### The maximum zone-centre phonon frequency without LO shift and minimum direct gap of crystals of space group Amm2 that contain oxygen

This table gives 14 crystals of space group Amm2 that contain oxygen and their maximum zone-centre phonon frequency without LO shift and minimum direct gap. All values come from PBEsol calculations run in the unnamed code.

| crystal | max. phonon at Γ, no LO shift (cm⁻¹) | minimum direct gap (eV) |
|---|---|---|
| Sr2ZrPbO6 | 730.58 | 1.3 |
| In4SiSnO10 | 798.04 | 1.5 |
| BaSn2PbO6 | 690.41 | 1.8 |
| TiSnPb2O6 | 769.65 | 2.2 |
| SrTiO3 | 546.00 | 2.3 |
| Ga4SiSnO10 | 847.16 | 2.6 |
| Zr2TiGe3O9 | 780.69 | 2.7 |
| ScTaPb2O6 | 741.56 | 2.8 |
| PbZrO3 | 554.23 | 2.8 |
| ZrGeO3 | 621.29 | 3.0 |
| Ba2ZrTiO6 | 708.77 | 3.1 |
| NaLaZr2O6 | 758.43 | 3.6 |
| BaCaZr2O6 | 765.46 | 3.7 |
| Al4SiSnO10 | 909.44 | 3.7 |

Among these crystals, the maximum zone-centre phonon frequency without LO shift is highest for Al4SiSnO10 and lowest for SrTiO3. The values are 909.44 cm⁻¹ and 546.00 cm⁻¹. In this table, the maximum zone-centre phonon frequency without LO shift and the minimum direct gap show no clear relation. The 3 crystals that contain silicon have a mean maximum zone-centre phonon frequency without LO shift of 851.55 cm⁻¹. The others have a mean of 697.01 cm⁻¹.